**Calculated bulk modulus and lattice parameter a for crystals of space group P-43m that contain selenium**

Calculations with LDA in VASP 6.6.1 supplied the bulk modulus and lattice parameter a shown for the 7 crystals of space group P-43m that contain selenium in this table.

```
crystal,bulk modulus (GPa),a (Å)
Cd3HgSe4,58,6.04
Hg4Se3S,60,6.02
ZnHg3Se4,61,5.96
Hg4SeS3,64,5.90
Zn3HgSe4,68,5.70
Zn3BeSe4,74,5.46
ZnBe3Se4,81,5.22
```

The largest lattice parameter a in the set belongs to Cd3HgSe4 (6.04 Å), and the smallest belongs to ZnBe3Se4 (5.22 Å). Ordering the crystals by lattice parameter a gives exactly the reverse of the sequence obtained by ordering them by bulk modulus. Taking only the 4 crystals that contain zinc, the lattice parameter a averages 5.58 Å, whereas the others average 5.99 Å.